# Crystals of space group C2/m and their effective hole mass and formation energy

We calculated the effective hole mass and formation energy of 9 crystals of space group C2/m with r2SCAN+D3(BJ), using VASP, and collected the results in the table.

```json
[
  {"crystal": "ZrHfS4", "hole mass (mₑ)": 0.8, "formation energy (eV/atom)": -1.881},
  {"crystal": "Sc6Te7Se2", "hole mass (mₑ)": 0.3, "formation energy (eV/atom)": -1.507},
  {"crystal": "GaInS2", "hole mass (mₑ)": 0.4, "formation energy (eV/atom)": -0.765},
  {"crystal": "InSe", "hole mass (mₑ)": 0.3, "formation energy (eV/atom)": -0.646},
  {"crystal": "Ga2In4Se9", "hole mass (mₑ)": 1.0, "formation energy (eV/atom)": -0.622},
  {"crystal": "SnSeS", "hole mass (mₑ)": 0.5, "formation energy (eV/atom)": -0.502},
  {"crystal": "TiGeTe6", "hole mass (mₑ)": 0.4, "formation energy (eV/atom)": -0.337},
  {"crystal": "BiSbSe3", "hole mass (mₑ)": 0.6, "formation energy (eV/atom)": -0.306},
  {"crystal": "Bi4Sb2Te9", "hole mass (mₑ)": 0.2, "formation energy (eV/atom)": -0.221}
]
```

The formation energy does not follow the effective hole mass in any clear way here. Start with the extremes: the formation energy is highest for Bi4Sb2Te9, at -0.221 eV/atom, and lowest for ZrHfS4, at -1.881 eV/atom.